# Table: formation energy, lattice parameter c, density of states near the Fermi level and net spin moment per atom of crystals of space group Cmmm

This table covers 6 crystals of space group Cmmm. It shows formation energy, lattice parameter c, density of states near the Fermi level and net spin moment per atom. These were computed with LDA, using the unnamed code.

```
crystal  formation energy (eV/atom)  c (Å)  DOS within 0.2 eV of the Fermi level (states/eV per atom)  net moment per atom (μB)
TiTaO4                      -3.2127  2.951                                                      0.593                       0.0
TaVO4                       -2.8819  2.957                                                      0.580                       0.3
NbVO4                       -2.8074  2.910                                                      0.583                       0.3
TaRuO4                      -2.2250  3.088                                                      0.630                       0.0
Al3Fe5                      -0.3411  3.933                                                      0.918                       0.4
Fe2NiPt                     -0.0740  2.579                                                      0.701                       1.5
```

Sort the crystals by formation energy. The net spin moment per atom then mostly rises along the list. So a higher formation energy tends to go with a larger net spin moment per atom. The tendency does not hold for TaRuO4 and TaVO4. The formation energy is -2.2250 eV/atom for TaRuO4 and -2.8819 eV/atom for TaVO4. The net spin moment per atom is 0.0 μB for TaRuO4 and 0.3 μB for TaVO4, so smaller for TaRuO4. Consider the 3 crystals that contain tantalum. On average their net spin moment per atom is 0.1 μB. The remaining crystals average 0.7 μB.